We calculate the density of states near the Fermi level and Fermi velocity of 6 crystals that contain tungsten. We use PW91 and run the calculations in FLEUR. The table below shows the results. Before these calculations we relax all structures with LDA. We list the mean atomic mass for comparison. It comes from the formula, not from the calculations.

| crystal | DOS within 0.2 eV of the Fermi level (states/eV per atom) | mean Fermi velocity (×10⁵ m/s) | mean atomic mass (u) |
|---|---|---|---|
| VWN2 (P3m1) | 0.81 | 2.01 | 66 |
| Co2W (CdI2 type) | 1.28 | 2.45 | 101 |
| TiTaWMo (Cmm2) | 1.02 | 4.10 | 127 |
| Nb2W (CdI2 type) | 0.84 | 5.27 | 123 |
| WMo2 (CdI2 type) | 0.56 | 7.76 | 125 |
| WSi2 (P6/mmm) | 0.42 | 8.35 | 80 |

- At the top of the Fermi velocity scale stands WSi2, with 8.35 ×10⁵ m/s. At the bottom stands VWN2, with 2.01 ×10⁵ m/s.
- The density of states near the Fermi level and the Fermi velocity tend to move in opposite directions. A higher density of states near the Fermi level usually goes with a lower Fermi velocity.
- VWN2 has a density of states near the Fermi level of 0.81 states/eV per atom and a Fermi velocity of 2.01 ×10⁵ m/s. TiTaWMo has a higher density of states near the Fermi level, 1.02 states/eV per atom. Its Fermi velocity, 4.10 ×10⁵ m/s, is nonetheless higher. This pair goes against the trend.